Using VASP, we computed the mean nearest-neighbour distance and density of 11 crystals that contain nickel at the PBEsol level. The results are listed in the table. The column for the mean atomic mass contains values derived from the chemical formulae, not from the calculations.

| crystal | mean nearest-neighbour distance (Å) | mean atomic mass (u) | density (g/cm³) |
|---|---|---|---|
| TiNi5 (F-43m) | 2.414 | 57 | 8.355 |
| NiSe (R3m) | 2.342 | 69 | 7.460 |
| HfCoNiSi2 (P4/nmm) | 2.352 | 70 | 8.937 |
| Al3InNi2 (Fmm2) | 2.505 | 52 | 5.860 |
| Ni3Pd2IrSi3 (Amm2) | 2.320 | 74 | 9.990 |
| Fe3Ni5Pt4 (Pmmm) | 2.554 | 103 | 13.912 |
| NiCuSe2 (P3m1) | 2.321 | 70 | 6.474 |
| CoNiSi2Ge2 (P4mm) | 2.348 | 53 | 6.442 |
| Ni5Pd3B4 (Cm) | 2.048 | 55 | 8.788 |
| Al6Ni (R-3m) | 2.663 | 32 | 3.478 |
| CoNi7Si3Ge (Pm) | 2.306 | 52 | 8.039 |

In general, the density increases with the mean atomic mass, so that a higher mean atomic mass mostly goes along with a higher density. Comparing NiCuSe2 and Ni5Pd3B4 shows a deviation from this behaviour, since NiCuSe2 combines a higher mean atomic mass (70 u against 55 u) with a density that is lower (6.474 g/cm³ against 8.788 g/cm³). Because density is the ratio of mean atomic mass to volume per atom, NiCuSe2 can be less dense than Ni5Pd3B4 while having the heavier atoms. Its atoms take up more room (17.97 Å³ compared with 10.33 Å³), and this fully explains the difference. Among the crystals considered, Fe3Ni5Pt4 has the highest density (13.912 g/cm³), whereas Al6Ni has the lowest density (3.478 g/cm³).